The table below gives calculated density and volume per atom for 13 crystals of space group P4/mmm, obtained with PBEsol as implemented in VASP 6.6.1. The column giving mean atomic mass is obtained from each formula and is not an outcome of the calculations.

| crystal | mean atomic mass (u) | density (g/cm³) | volume per atom (Å³) |
|---|---|---|---|
| Ba2HgPdO4 | 80.71 | 7.004 | 19.1 |
| InSn | 116.76 | 7.426 | 26.1 |
| NbCo6Mo | 67.81 | 9.973 | 11.3 |
| Mn3Zn4Cr | 59.79 | 7.668 | 12.9 |
| In3IO4 | 66.92 | 6.723 | 16.5 |
| Al2NiOs | 75.72 | 9.924 | 12.7 |
| FeCo7 | 58.55 | 9.252 | 10.5 |
| In2PN | 68.66 | 6.832 | 16.7 |
| Cs2LiSbBr6 | 87.39 | 4.222 | 34.4 |
| CsKNa2 | 54.50 | 1.538 | 58.9 |
| CsKH2 | 43.51 | 2.661 | 27.2 |
| ZnSn3Te4 | 116.49 | 6.657 | 29.1 |
| Ni3IrSi8 | 49.41 | 6.059 | 13.5 |

- As a rule, though not without exception, a larger volume per atom is accompanied by a lower density in this set.
- The trend does not hold for InSn and Ni3IrSi8. Although InSn has the larger volume per atom of the two (26.1 Å³ versus 13.5 Å³), its density of 7.426 g/cm³ is higher than that of Ni3IrSi8 (6.059 g/cm³).
- Heavier atoms explain why InSn is denser than Ni3IrSi8 despite its larger volume per atom. The mean atomic mass is 116.76 u for InSn and 49.41 u for Ni3IrSi8.
- The 3 crystals that contain caesium have a mean volume per atom of 40.2 Å³. For the remaining entries the mean is 16.8 Å³.
- Of the crystals listed, FeCo7 has the smallest volume per atom (10.5 Å³) and CsKNa2 the largest (58.9 Å³).